Point defects in crystals that contain cadmium: maximum shift of a host atom and outward shift of the neighbours

Calculations with PET-OMat-S in UPET 0.3.1 give the maximum shift of a host atom and outward shift of the neighbours of the 13 point defects in crystals that contain cadmium shown in the table.

| crystal | crystal structure | defect | max. shift of a host atom (Å) | mean outward shift of neighbours (Å) |
|---|---|---|---|---|
| MgZnCdS3 | P3m1 | Mg-on-Zn antisite, cell of 24 atoms | 0.07 | 0.07 |
| Cd3Se2S | I-4m2 | Cd vacancy (next to 4 Se), cell of 29 atoms | 0.20 | -0.20 |
| CdSnF6 | R-3 | Cd-on-Sn antisite, +1.2% biaxial strain in the (0001) plane, cell of 32 atoms | 0.12 | 0.11 |
| Zn2CdHgS4 | R3m | S-on-Hg antisite, cell of 32 atoms | 0.62 | -0.04 |
| Cd6Te2SeS3 | P3m1 | S vacancy (site 1 of 3), cell of 35 atoms | 0.85 | 0.05 |
| Zn2Cd4Se3S3 | P3m1 | Cd vacancy (site 4 of 4), cell of 35 atoms | 0.12 | -0.04 |
| CdAg2O4 | I4_1/amd | Ag vacancy, cell of 27 atoms | 0.28 | 0.16 |
| CdCu2GeSe4 | I-42m | Cd vacancy, cell of 31 atoms | 0.22 | -0.21 |
| Cd2GeSnO6 | R3 | Sn vacancy, cell of 39 atoms | 0.73 | 0.13 |
| RbCdF3 | cubic perovskite | Rb vacancy, cell of 39 atoms | 0.15 | 0.15 |
| ZnCd6S7 | R3 | S vacancy (site 3 of 3), cell of 27 atoms | 0.59 | -0.20 |
| Zn4CdHgTe6 | P3m1 | Hg-on-Te antisite (site 1 of 6), cell of 36 atoms | 0.33 | 0.13 |
| ZnCd2SeS2 | I-4m2 | Cd vacancy, cell of 29 atoms | 0.85 | -0.40 |

No consistent connection between maximum shift of a host atom and outward shift of the neighbours appears in the table. Among these crystals the outward shift of the neighbours is largest for the Ag vacancy in CdAg2O4 (0.16 Å) and smallest for the Cd vacancy in ZnCd2SeS2 (-0.40 Å). For the 5 crystals that contain selenium, the mean outward shift of the neighbours is -0.16 Å, against 0.06 Å for the others.